## Results for films with (100) faces: electron affinity, ionisation energy and band gap

GPAW calculations at the WC level provide the electron affinity, ionisation energy and band gap listed here for 17 films with (100) faces. All calculations start from structures relaxed with PBEsol.

```
crystal	crystal structure	film	electron affinity (eV)	ionisation energy (eV)	band gap (eV)
Ga3As2P(100)	Pmn2_1	5.9 Å	4.927	5.2	0.22
Hf5Se2O8(100)	–	12 Å, Se at the surface	5.080	5.3	0.24
Al2GaP3(100)	Imm2	5.8 Å	5.196	5.6	0.38
In3SbAsP(100)	Imm2	10.9 Å	4.042	4.6	0.54
Si2Sn(100)	I4_1/amd	8.2 Å, H-capped	3.747	4.4	0.64
AlIn2Sb3(100)	I-4m2	9.1 Å	3.796	4.5	0.73
Bi2Se3(100)	Pnma	17.5 Å	4.340	5.3	0.93
ZnO(100)	P4_2/mnm	11.1 Å	4.764	5.7	0.97
InAlN2(100)	Pmn2_1	9.9 Å	4.242	5.6	1.33
SiSn(100)	Ama2	6.3 Å, H-capped	3.313	4.7	1.36
Ga2O3(100)	C2/m	11.9 Å	5.133	7.2	2.11
HfTiO4(100)	Pmma	5.8 Å	4.418	6.6	2.19
PbCl2(100)	Pnma	11.3 Å	2.701	5.5	2.84
GaPO4(100)	I-4	9.9 Å	5.210	8.5	3.31
Li2GeO3(100)	Cmc2_1	14.4 Å	2.352	6.0	3.69
HfO2(100)	–	7 Å, O at the surface	2.080	5.8	3.73
SiO2(100)	rutile	10.5 Å	3.842	8.5	4.62
```

Ionisation energy and band gap tend to rise together here: a larger band gap mostly comes with a higher ionisation energy. Against the tendency, SiSn(100) has a larger band gap than Al2GaP3(100) (1.36 eV against 0.38 eV) and still an ionisation energy that is lower, 4.7 eV against 5.6 eV. The comparison of Si2Sn(100) with Ga3As2P(100) gives one more exception. Here Si2Sn(100) shows the larger band gap, 0.64 eV against 0.22 eV, whereas its ionisation energy of 4.4 eV is lower than the value of 5.2 eV for Ga3As2P(100). A mean ionisation energy of 6.7 eV is found for the 8 crystals that contain oxygen, against 5.0 eV for the others.